The table lists the longitudinal speed of sound, elastic constant C12, maximum zone-centre phonon frequency without LO shift and transverse speed of sound of 9 crystals of space group R3m, calculated with MACE-MPA-0 in MACE 0.3.16.

| crystal | longitudinal speed of sound (km/s) | C12 (GPa) | max. phonon at Γ, no LO shift (cm⁻¹) | transverse speed of sound (km/s) |
|---|---|---|---|---|
| VSi4C5 | 9.9 | 122 | 830 | 5.59 |
| GaBAsP | 5.8 | 57 | 456 | 3.26 |
| Ta2Co9Mo | 5.7 | 169 | 271 | 3.08 |
| Ga2AsP | 5.3 | 48 | 335 | 2.96 |
| TaVSiC | 5.2 | 124 | 527 | 2.33 |
| SrCaPt3O8 | 4.6 | 111 | 560 | 2.21 |
| HfWSiC | 4.3 | 104 | 486 | 2.28 |
| Mg4CdTe5 | 3.5 | 27 | 249 | 1.70 |
| Li4HgRh2Pb | 3.3 | 50 | 357 | 1.45 |

The transverse speed of sound and the longitudinal speed of sound mostly rise together: crystals with a higher transverse speed of sound usually show a higher longitudinal speed of sound. HfWSiC and SrCaPt3O8 go against this tendency: HfWSiC has the higher transverse speed of sound of the two (2.28 km/s against 2.21 km/s), yet its longitudinal speed of sound, 4.3 km/s, is lower than that of SrCaPt3O8, 4.6 km/s.